**Ionisation energy and band gap of films with (110) faces**

The 9 films with (110) faces in the table below were treated with LDA in VASP, and their calculated ionisation energy and band gap are listed. The structures were not relaxed in this step but had already been optimised with PBE.

```
crystal,crystal structure,film,ionisation energy (eV),band gap (eV)
HfO2(110),I4_1/amd,7.1 Å,6.291,3.2
MgTe(110),zinc blende,16.1 Å,5.998,2.3
GeO2(110),rutile,6.3 Å,8.370,1.7
GeSe2(110),I-42d,8.5 Å,6.287,1.4
InAs(110),zinc blende,4.4 Å,5.331,1.4
GaAs(110),zinc blende,4.1 Å,5.445,1.4
CdS(110),zinc blende,18.8 Å,6.182,1.1
Pb2SeS(110),P4/mmm,12.2 Å,4.768,1.0
InSb(110),zinc blende,14.1 Å,4.727,0.3
```

In general, the ionisation energy tends to be higher where the band gap is larger. MgTe(110) and GeSe2(110) depart from this pattern: with 2.3 eV against 1.4 eV, MgTe(110) has the larger band gap, yet its ionisation energy of 5.998 eV is lower than the 6.287 eV found for GeSe2(110). At 8.370 eV, the ionisation energy of GeO2(110) is the highest in the set. The lowest value, 4.727 eV, belongs to InSb(110).